### Point defects in crystals that contain germanium: maximum gap near the Fermi level and substitution energy

Below are maximum gap near the Fermi level and substitution energy of 9 point defects in crystals that contain germanium, calculated with PBEsol using VASP 6.6.1.

<table>
<tr><th>crystal</th><th>crystal structure</th><th>defect</th><th>max. gap near the Fermi level (eV)</th><th>substitution energy (eV)</th></tr>
<tr><td>Ge3N4</td><td>P6_3/m</td><td>Te-doped, cell of 28 atoms</td><td>1.01</td><td>4.62</td></tr>
<tr><td>HfZn2GeO6</td><td>R3</td><td>Nb-doped, cell of 40 atoms</td><td>3.04</td><td>-1.69</td></tr>
<tr><td>TiGeO3</td><td>–</td><td>Sb-doped, sheet, cell of 30 atoms</td><td>1.62</td><td>0.90</td></tr>
<tr><td>Si4Ge</td><td>R3m</td><td>As-doped, cell of 30 atoms</td><td>0.31</td><td>0.46</td></tr>
<tr><td>Si3GeO8</td><td>Cmmm</td><td>F-doped, cell of 48 atoms</td><td>3.20</td><td>2.94</td></tr>
<tr><td>SiGeO4</td><td>I4_1md</td><td>In-doped, cell of 36 atoms</td><td>2.87</td><td>3.55</td></tr>
<tr><td>GeTe</td><td>Cm</td><td>C-doped, −1.5% biaxial strain in the (11-20) plane, cell of 32 atoms</td><td>0.24</td><td>4.08</td></tr>
<tr><td>GeBi2Te4</td><td>–</td><td>Ti-doped, sheet, cell of 28 atoms</td><td>0.29</td><td>-0.68</td></tr>
<tr><td>Si2GeN4</td><td>Pm</td><td>Ce-doped, cell of 42 atoms</td><td>1.47</td><td>1.96</td></tr>
</table>

The substitution energy is highest for Te-doped Ge3N4 and lowest for Nb-doped HfZn2GeO6, at 4.62 eV and -1.69 eV respectively. No clear trend links maximum gap near the Fermi level to substitution energy in this set. Each defect is neutral, and atoms added or removed are exchanged with the pure elements.